This table contains net spin moments per atom of 14 crystals of two elements. The values come from PBE calculations run in Quantum ESPRESSO. Relaxation of the structures had been done separately with PBEsol. The mean atomic mass is not a calculated result. It follows from the chemical formula.

| crystal | structure | net moment per atom (μB) | mean atomic mass (u) |
|---|---|---|---|
| MnF2 | rutile | 0.000 | 31.0 |
| FeF2 | P4_2/mnm | 1.333 | 31.3 |
| Mn3O4 | Fd-3m | 0.417 | 32.7 |
| FeB | Pnma | 0.574 | 33.3 |
| AlFe | CsCl type | 0.350 | 41.4 |
| ScFe2 | P6_3/mmc | 0.838 | 52.2 |
| CoRh | P4/nmm | 0.925 | 80.9 |
| CoPd | Cmmm | 1.099 | 82.7 |
| NiAg | Cmmm | 0.154 | 83.3 |
| MoSe2 | Pa-3 | 0.654 | 84.6 |
| FeSn | P6/mmm | 0.908 | 87.3 |
| MnTe | NiAs type | 0.000 | 91.3 |
| NiPt | Pmmn | 0.552 | 126.9 |
| Tl3Co | P4_2/mnm | 0.240 | 168.0 |

In this table, mean atomic mass and net spin moment per atom appear unrelated. MnF2 and FeF2 are nearly matched in mean atomic mass, at 31.0 u and 31.3 u. Their net spin moment per atom values, 0.000 μB and 1.333 μB, are not.